Oxygen interstitials: defect formation energy and maximum shift of a host atom

We ran MACE-MPA-0+D3(BJ) calculations in MACE for 9 oxygen interstitials, and the table gives their defect formation energy and maximum shift of a host atom.

| crystal | crystal structure | defect | defect formation energy (eV) | max. shift of a host atom (Å) |
|---|---|---|---|---|
| ZrHf2TiO8 | I-42m | O interstitial, cell of 25 atoms | 1.8 | 0.671 |
| Al5GaN6 | Cm | O interstitial, cell of 37 atoms | 1.2 | 0.589 |
| Hf3TiO8 | I-42m | O interstitial, cell of 25 atoms | 2.0 | 0.711 |
| Si2GeSnO8 | Cmm2 | O interstitial, cell of 25 atoms | 3.0 | 0.636 |
| HfGeO4 | Cmmm | O interstitial, cell of 25 atoms | 1.4 | 0.710 |
| LiCu3O2 | R-3m | O interstitial, cell of 25 atoms | −0.3 | 0.592 |
| Ga4GeO8 | C2/m | O interstitial, cell of 27 atoms | 1.8 | 0.843 |
| SiGe5N8 | I-4 | O interstitial, cell of 29 atoms | 1.2 | 0.583 |
| GeS2 | P4_2/nmc | O interstitial, cell of 25 atoms | −0.6 | 0.560 |

Crystals with a higher defect formation energy mostly have a larger maximum shift of a host atom as well. The O interstitial in Si2GeSnO8 and the O interstitial in Ga4GeO8 go against this. The defect formation energy is 3.0 eV for the O interstitial in Si2GeSnO8 and 1.8 eV for the O interstitial in Ga4GeO8, while the maximum shift of a host atom is 0.636 Å for the O interstitial in Si2GeSnO8 and 0.843 Å for the O interstitial in Ga4GeO8, so the O interstitial in Si2GeSnO8 has the smaller maximum shift of a host atom despite its higher defect formation energy. No crystal here exceeds the maximum shift of a host atom of the O interstitial in Ga4GeO8, which is 0.843 Å, and none falls below that of the O interstitial in GeS2, which is 0.560 Å.

We treat the defects as neutral, with energies for atoms exchanged with the pure elements.